# A table of band gaps for crystals that contain chlorine

Below are 16 crystals that contain chlorine with their band gaps, calculated with LAK using VASP. Relaxation of the structures was done separately, with PBE. No calculation was needed for the mean atomic mass. It is fixed by each formula.

| crystal | structure | band gap (eV) | mean atomic mass (u) |
|---|---|---|---|
| FeCl2 | rutile | 0.00 | 42 |
| Cs2MnAuCl6 | P-3m1 | 0.00 | 73 |
| MgCuPCl | Pmm2 | 0.00 | 39 |
| Hg2AsCl | P3m1 | 0.00 | 128 |
| Mg2CdPCl3 | P4/mmm | 0.94 | 43 |
| Sc2TiS4Cl2 | I4/mmm | 1.32 | 37 |
| CdHgSb2S4Cl2 | Pmn2_1 | 1.91 | 76 |
| TiBrCl | P4/nmm | 1.97 | 54 |
| Li4AgCl5 | I4/mmm | 2.71 | 31 |
| Cd3Br3ClF2 | Fmm2 | 2.80 | 72 |
| Cd3BrCl3F2 | Fmm2 | 3.20 | 62 |
| Cd3Cl4F2 | I4/mmm | 3.36 | 57 |
| Na4I3Cl | Pm-3m | 4.57 | 64 |
| Ca2PbCl6 | P-3m1 | 4.58 | 56 |
| KLaCl4 | R-3m | 4.92 | 53 |
| Li4I3Cl | Pm-3m | 5.02 | 55 |

Compare Cs2MnAuCl6 and Cd3Br3ClF2. Their mean atomic mass is nearly equal, 73 u and 72 u, while their band gap clearly differs, 0.00 eV and 2.80 eV. The band gap does not follow the mean atomic mass in any clear way.